## Table of density and band gap for crystals that contain oxygen

For 13 crystals that contain oxygen I calculated the density and band gap with revPBE, using SIESTA, and collected the results below.

```
crystal,structure,density (g/cm³),band gap (eV)
SrRu2PbO6,Imm2,7.657,0.00
LaLuTaAsO8,Cm,7.362,2.01
NaLaHf2O6,Cmmm,7.333,2.86
AlInO3,cubic perovskite,6.018,0.00
BaTiO3,R3m,5.592,2.70
Mg3CdO4,Pm-3m,4.588,1.09
Ti2O3,R-3c,4.457,0.00
TiO2,P4_2/mnm,4.081,1.79
GeO2,C222_1,3.397,3.02
CO2,P4_12_12,3.070,6.39
SiO2,P3_121,2.492,5.78
SiGeO4,F-43m,2.294,3.55
TiO2,Fd-3m,1.771,3.20
```

There is a rough inverse trend. A higher density usually comes with a smaller band gap. This does not hold for LaLuTaAsO8 and Ti2O3, though: the density of LaLuTaAsO8 is higher (7.362 g/cm³ compared with 4.457 g/cm³), yet its band gap is larger than that of Ti2O3 (2.01 eV compared with 0.00 eV).